**Overview of the calculated ionisation energy, electron affinity and minimum direct gap of films that contain tin**

For 10 films that contain tin, the ionisation energy, electron affinity and minimum direct gap were calculated with SCAN using VASP 6.6.1, and the results are given in the table. Prior to these calculations, the structures were relaxed with r2SCAN.

| crystal | crystal structure | film | ionisation energy (eV) | electron affinity (eV) | minimum direct gap (eV) |
|---|---|---|---|---|---|
| Sr2TiSnO6(100) | I4/m | 11.2 Å | 6.55 | 3.481 | 3.09 |
| Cd2Sn3O8(100) | C2/m | 10.6 Å | 6.59 | 4.436 | 2.15 |
| KSn2AsBr2(11-20) | P-6m2 | 4.2 Å | 4.60 | 3.196 | 1.57 |
| Si4GeSn(11-20) | P3m1 | 8.1 Å, H-capped | 4.83 | 3.413 | 1.42 |
| SiSn(100) | Imm2 | 8.4 Å, H-capped | 4.70 | 3.385 | 1.32 |
| CdSnAs2(110) | I-42d | 8.6 Å | 5.13 | 4.349 | 0.90 |
| ZnSnAs2(110) | I-42d | 6.2 Å | 5.10 | 4.896 | 0.64 |
| Si3Sn(100) | P2/m | 17.1 Å, H-capped | 4.48 | 3.929 | 0.64 |
| Ba2SnPbO6(100) | I4/m | 11.8 Å | 6.16 | 5.688 | 0.58 |
| Ge2SnN4(010) | P2_1/m | 4.8 Å | 6.12 | 5.867 | 0.27 |

- Across the table, a larger minimum direct gap mostly coincides with a smaller electron affinity.
- Counter to the trend, Cd2Sn3O8(100) shows an electron affinity of 4.436 eV, which is larger than the 3.385 eV found for SiSn(100), even though Cd2Sn3O8(100) has the larger minimum direct gap (2.15 eV against 1.32 eV).
- The minimum direct gap is largest for Sr2TiSnO6(100) (3.09 eV) and smallest for Ge2SnN4(010) (0.27 eV).